Below you'll find shear modulus and bulk modulus for 12 crystals of four elements. These are calculated values. I used UPET 0.3.1 with PET-MAD-S 1.6.

```
crystal	structure	shear modulus (GPa)	bulk modulus (GPa)
Nb2MoCN2	P3m1	190.8	271.1
TiNb2MoN4	P3m1	181.8	251.7
Hf2TiC2N	I4mm	173.9	219.4
TiTaAlRu	P4mm	60.5	149.9
Zr2TiSnS8	C2/m	27.8	45.6
Ta2SnPbS4	P-3m1	26.1	68.1
Al2In3Sb4As	Cm	23.9	48.1
Zn3Cd5SeS7	R3m	19.9	62.2
Zn3Hg5Se4S4	Cm	17.4	54.7
MgZnHgTe3	C222	16.1	40.7
MgHg3SeS3	Pm	14.6	52.5
Mg4PTe2Br	Pmm2	11.0	29.5
```

If you sort by shear modulus, the bulk modulus mostly rises along with it. A higher shear modulus tends to mean a higher bulk modulus. Zn3Cd5SeS7 and Zr2TiSnS8 are a counterexample. With 27.8 GPa against 19.9 GPa, Zr2TiSnS8 has the higher shear modulus. But its bulk modulus is lower: 45.6 GPa, against 62.2 GPa for Zn3Cd5SeS7. There is a further exception in Al2In3Sb4As and Zn3Hg5Se4S4. Al2In3Sb4As has the higher shear modulus (23.9 GPa against 17.4 GPa), but its bulk modulus of 48.1 GPa is lower than the 54.7 GPa of Zn3Hg5Se4S4. I split the table. The 3 crystals that contain nitrogen average 247.4 GPa in bulk modulus. The remaining ones average 61.3 GPa. The highest bulk modulus in the table belongs to Nb2MoCN2 (271.1 GPa). The lowest belongs to Mg4PTe2Br (29.5 GPa).

One caveat: some of these crystals exist only on paper. Whether all of them can be made is not shown by these calculations.